The table below lists the band gaps of 9 crystals that contain tin, which I calculated with revPBE+D3(BJ) in Quantum ESPRESSO. The geometries come from an earlier relaxation with PBE. I derived the mean atomic mass from each formula. It is not an output of the calculations.

```
crystal             mean atomic mass (u)  band gap (eV)
In2Au3SnBi3 (P3m1)                   174          0.000
SnO2 (C2/c)                           50          1.097
Ag2AuSn (Pm)                         133          0.000
CdSnO3 (R32)                          56          0.471
Cd2SiSnO6 (R3)                        47          0.817
Rb2SnBr6 (Fm-3m)                      85          1.350
MgSnO3 (R-3)                          38          2.691
K2MgSnO4 (F-43m)                      36          1.978
CuAg2Sn (Pm)                          99          0.000
```

The 5 crystals that contain oxygen have a mean band gap of 1.411 eV. For the others the mean is 0.338 eV. I see a tendency for the mean atomic mass to run against the band gap: where the band gap is larger, the mean atomic mass is mostly lower. Not every crystal fits. Compared with Cd2SiSnO6, Rb2SnBr6 has a larger band gap (1.350 eV versus 0.817 eV) but a higher mean atomic mass (85 u versus 47 u).